This table holds the effective electron mass, formation energy and volume per atom that I calculated for 9 crystals of three elements. The calculations were done with optPBE-vdW in VASP.

```
crystal,electron mass (mₑ),formation energy (eV/atom),volume per atom (Å³)
Ca3PbF8 (Pm-3m),1.129,-3.74,14.951
LuCuO2 (R-3m),0.640,-2.57,15.023
CaPb3F8 (Pm-3m),2.150,-2.94,16.924
Hf3SeS5 (R3),0.597,-1.70,23.715
Al5InAs6 (C222),0.087,-0.50,24.639
Sn3SeS5 (R3),0.433,-0.48,24.857
Sc2TeSe2 (R3m),0.542,-1.54,26.738
SiSbTe3 (R-3),0.117,-0.12,34.113
CsBaBr3 (Pnma),0.356,-2.39,41.868
```

On the whole, a larger effective electron mass goes with a lower formation energy in this table. Sc2TeSe2 and CsBaBr3 are an exception. Sc2TeSe2 has the larger effective electron mass (0.542 mₑ against 0.356 mₑ). Yet its formation energy is higher, at -1.54 eV/atom against -2.39 eV/atom. The largest effective electron mass in the table belongs to CaPb3F8 (2.150 mₑ), the smallest to Al5InAs6 (0.087 mₑ).